The values in this table are calculated formation energy and minimum direct gap for 14 crystals of space group R-3, obtained with HSE06 as implemented in VASP. Unlike the other columns, the mean atomic mass follows directly from each formula. These results do not establish that every listed crystal can be synthesized. Some are known only from calculations.

```
crystal    formation energy (eV/atom)  mean atomic mass (u)  minimum direct gap (eV)
La2ScAlO6                     -3.5950                 44.58                    6.195
La2MgSiO6                     -3.3309                 42.62                    5.782
MgZrO3                        -3.2671                 32.71                    6.358
La2AlGaO6                     -3.1702                 47.05                    6.005
La2AlInO6                     -3.0284                 51.56                    6.054
InPF6                         -2.5691                 32.47                    6.062
LiVO3                         -2.4158                 21.18                    4.191
Y2ZnNiO6                      -2.3838                 39.79                    3.009
InSbF6                        -2.2915                 43.82                    4.700
MgGeO3                        -2.2539                 28.99                    6.167
InAsF6                        -2.1760                 37.97                    5.181
Ba2BiSbO6                     -2.0966                 70.14                    4.003
CdSnO3                        -1.4938                 55.82                    2.879
ZnGeS3                        -0.3808                 46.84                    2.094
```

The highest formation energy in the table belongs to ZnGeS3, at -0.3808 eV/atom, and the lowest to La2ScAlO6, at -3.5950 eV/atom. Where the minimum direct gap is larger, the formation energy is mostly lower. Compare MgGeO3 and La2MgSiO6: the minimum direct gap is 6.167 eV for MgGeO3 and 5.782 eV for La2MgSiO6, while the formation energy is -2.2539 eV/atom and -3.3309 eV/atom. So the crystal with the larger minimum direct gap here has the higher formation energy. Another case runs against the trend: InAsF6 has a larger minimum direct gap than Y2ZnNiO6 (5.181 eV and 3.009 eV), but the formation energy of InAsF6 is higher, with -2.1760 eV/atom against -2.3838 eV/atom. The formation energy follows no steady trend in the series InPF6 -2.5691 eV/atom, InAsF6 -2.1760 eV/atom, InSbF6 -2.2915 eV/atom.